This screening covered 10 crystals that contain titanium. Their mean nearest-neighbour distance, elastic constant C13 and minimum optical phonon frequency were computed with rigid-ion Morse in LAMMPS and are collected in the table.

| crystal | structure | mean nearest-neighbour distance (Å) | C13 (GPa) | min. optical phonon at Γ (cm⁻¹) |
|---|---|---|---|---|
| SrTiFe2O6 | R3 | 1.971 | 99.47 | 143.3 |
| Ba2SrTi3O9 | P-3m1 | 2.149 | 78.62 | 119.7 |
| Ba3Ti2SnO9 | P-3m1 | 2.168 | 80.86 | 116.6 |
| BaSrTiO4 | I4mm | 2.163 | 75.05 | 101.1 |
| Ba2CaTi3O9 | P4/mmm | 2.122 | 127.03 | 92.5 |
| TiSi2SnO8 | I-4m2 | 1.672 | 144.46 | 44.1 |
| CaTi2ZnO6 | P4/mmm | 2.073 | 114.42 | -118.1 |
| CaTiAl2O6 | P4/mmm | 1.980 | 134.85 | -244.1 |
| SrTiAl2O6 | P4/mmm | 2.003 | 131.47 | -244.4 |
| BaTiAl2O6 | P4/mmm | 2.016 | 128.26 | -245.2 |

TiSi2SnO8 has the highest elastic constant C13 in the set, at 144.46 GPa, while the lowest elastic constant C13 belongs to BaSrTiO4, at 75.05 GPa. Crystals with a higher elastic constant C13 tend to have a smaller mean nearest-neighbour distance, though not without exceptions. The rule does not hold for every pair. Although BaTiAl2O6 has the higher elastic constant C13 (128.26 GPa, compared with 99.47 GPa for SrTiFe2O6), its mean nearest-neighbour distance of 2.016 Å is larger than the 1.971 Å of SrTiFe2O6. The elastic constant C13 falls without a break along CaTiAl2O6 134.85 GPa, SrTiAl2O6 131.47 GPa, BaTiAl2O6 128.26 GPa, where one element is replaced by the one below it in the periodic table. For the other crystals the mean elastic constant C13 is 102.84 GPa, whereas the 3 crystals that contain aluminium average 131.53 GPa.

Some frequencies in the table are listed as negative. By convention, these are imaginary frequencies, and they show that the structure, as given, is not stable. Calculations of this kind do not show whether all of these crystals can be made, and some of them exist only on paper.